The band gap and ionisation energy of single layers

This table covers 13 single layers. Its columns show the band gap and ionisation energy. Each value is the result of a calculation with r2SCAN+D3(BJ), done in the unnamed code.

```
crystal,band gap (eV),ionisation energy (eV)
As2Te3,0.67,4.81
GeSbTe3,0.99,5.06
Al2GaTe3,2.02,5.17
Bi2Sb4Te9,0.99,5.23
Mo5Te2Se8,1.47,5.38
SiBiTe3,1.74,5.50
TiS3,0.53,5.57
ZrS3,1.50,6.30
ScSiSe3,1.63,6.49
CaHBr,4.70,7.12
BiBrO,2.88,7.56
HfW2O8,4.37,9.33
SnF4,5.12,11.21
```

The ionisation energy ranges from 4.81 eV for As2Te3 up to 11.21 eV for SnF4. There is a clear trend. A higher ionisation energy tends to come with a larger band gap. A few crystals may break it. TiS3 and Al2GaTe3 go against the trend. The ionisation energy is 5.57 eV for TiS3 and 5.17 eV for Al2GaTe3. But the band gap is 0.53 eV for TiS3 and 2.02 eV for Al2GaTe3, so it is smaller for TiS3. ZrS3 breaks the pattern too when set beside SiBiTe3. It has the higher ionisation energy of the two, 6.30 eV against 5.50 eV. Its band gap of 1.50 eV is still smaller than the 1.74 eV found for SiBiTe3. The 6 crystals that contain tellurium have a mean ionisation energy of 5.19 eV. The others average 7.65 eV.